### Table of mean nearest-neighbour distance and surface energy for films with (110) faces

The mean nearest-neighbour distance and surface energy of 8 films with (110) faces follow. They were calculated with UPET, using PET-MAD-S 1.6.

```
crystal        crystal structure    film  mean nearest-neighbour distance (Å)  surface energy (J/m²)
LiGe2N3(110)              Cmc2_1  14.3 Å                                1.843                  1.499
HgCdSe2(110)              Pmn2_1  11.4 Å                                2.605                  0.246
Sc4AlN5(110)              I4/mmm   4.5 Å                                2.063                  1.307
K(110)                       bcc  11.2 Å                                4.609                  0.113
InAs(110)            zinc blende   8.6 Å                                2.621                  0.563
InAuPdPt(110)               Pmm2   7.1 Å                                2.776                  1.083
Na3Bi(110)                 Fm-3m   8.1 Å                                3.155                  0.409
ZrTi2N3(110)              I4/mmm   8.7 Å                                2.070                  1.278
```

There is a negative tendency. Where the surface energy is higher, the mean nearest-neighbour distance is mostly smaller. An exception: InAuPdPt(110) has a higher surface energy than HgCdSe2(110) (1.083 J/m² against 0.246 J/m²). Its mean nearest-neighbour distance is larger all the same (2.776 Å against 2.605 Å). The largest mean nearest-neighbour distance belongs to K(110), at 4.609 Å. The smallest mean nearest-neighbour distance belongs to LiGe2N3(110), at 1.843 Å.